Using w2dynamics 1.1.5 on the bands of Quantum ESPRESSO 7.5, the maximum instantaneous d-shell moment and maximum lasting d-shell moment of 18 crystals of three elements were calculated with PBEsol+DMFT. The results are set out in the table below. The calculations use structures that had previously been relaxed with PBEsol. DMFT describes the paramagnet at 600 K. Note the difference in kind: the mean atomic mass comes from the formula, not from the calculations.

```
crystal    structure  mean atomic mass (u)  max. instantaneous moment of a d shell (μB)  max. lasting moment of a d shell (μB)
MnAu2Sn      Heusler                   142                                         3.88                                  3.793
Cr2Pd3Pt3       Fmmm                   126                                         3.86                                  3.645
MnCu4Sn          R3m                    71                                         3.81                                  3.716
BaMn2Al2      I4/mmm                    60                                         3.54                                  3.366
MnZn4Sn          R3m                    73                                         3.45                                  3.291
MnNiGe      P6_3/mmc                    62                                         3.13                                  2.783
Cr2NiS4         C2/m                    42                                         2.99                                  2.625
FeCo2Pt       P4/mmm                    92                                         2.63                                  2.283
CsVSb         P4/nmm                   102                                         2.29                                  1.297
MnFeB         P4/mbm                    41                                         2.03                                  0.649
ZrFePb          Ima2                   118                                         1.83                                  0.469
VGaCo2       Heusler                    60                                         1.82                                  0.566
Co2NiRh         Pmm2                    70                                         1.67                                  0.906
Sc2AlCo       P4/mmm                    44                                         1.49                                  0.444
Co2AuSn       P4/mmm                   108                                         1.48                                  0.559
BaTiS3          P4mm                    56                                         1.47                                  0.000
PdSnBr6          R-3                    88                                         0.99                                  0.324
Nd2CuO4       I4/mmm                    59                                         0.76                                  0.175
```

On the whole, the maximum lasting d-shell moment is larger where the maximum instantaneous d-shell moment is larger, though the tendency is not without exceptions. Not every pair fits, however. For ZrFePb and Co2NiRh the maximum instantaneous d-shell moment is 1.83 μB and 1.67 μB, and the maximum lasting d-shell moment is 0.469 μB and 0.906 μB, so the larger maximum instantaneous d-shell moment here goes with the smaller maximum lasting d-shell moment. The mean maximum instantaneous d-shell moment is 3.31 μB for the 6 crystals that contain manganese and 1.94 μB for the rest of the table.